## Crystals of space group Pmm2: shear modulus and Debye temperature

I ran PBEsol calculations in VASP 6.6.1 on 8 crystals of space group Pmm2 to get their shear modulus and Debye temperature. The table gives the results.

<table>
<tr><th>crystal</th><th>shear modulus (GPa)</th><th>elastic Debye temperature (K)</th></tr>
<tr><td>Si3SnC4</td><td>151.2</td><td>841.3</td></tr>
<tr><td>GaCuSeS</td><td>32.9</td><td>312.2</td></tr>
<tr><td>Al2GaInSb2As2</td><td>30.6</td><td>277.3</td></tr>
<tr><td>AlGa2InSb4</td><td>27.2</td><td>241.3</td></tr>
<tr><td>SnPbSeS</td><td>24.7</td><td>211.3</td></tr>
<tr><td>InCuSeS</td><td>24.0</td><td>251.1</td></tr>
<tr><td>TlCuSeS</td><td>19.7</td><td>200.4</td></tr>
<tr><td>ZnHgTeSe</td><td>18.3</td><td>178.0</td></tr>
</table>

I see the shear modulus and the Debye temperature rising together in most cases: a crystal with a higher shear modulus usually has a higher Debye temperature. An exception I find is AlGa2InSb4, whose shear modulus (27.2 GPa) is higher than that of InCuSeS (24.0 GPa) while its Debye temperature (241.3 K) is lower than that of InCuSeS (251.1 K). I find the shear modulus decreasing at every step of the series GaCuSeS 32.9 GPa, InCuSeS 24.0 GPa, TlCuSeS 19.7 GPa.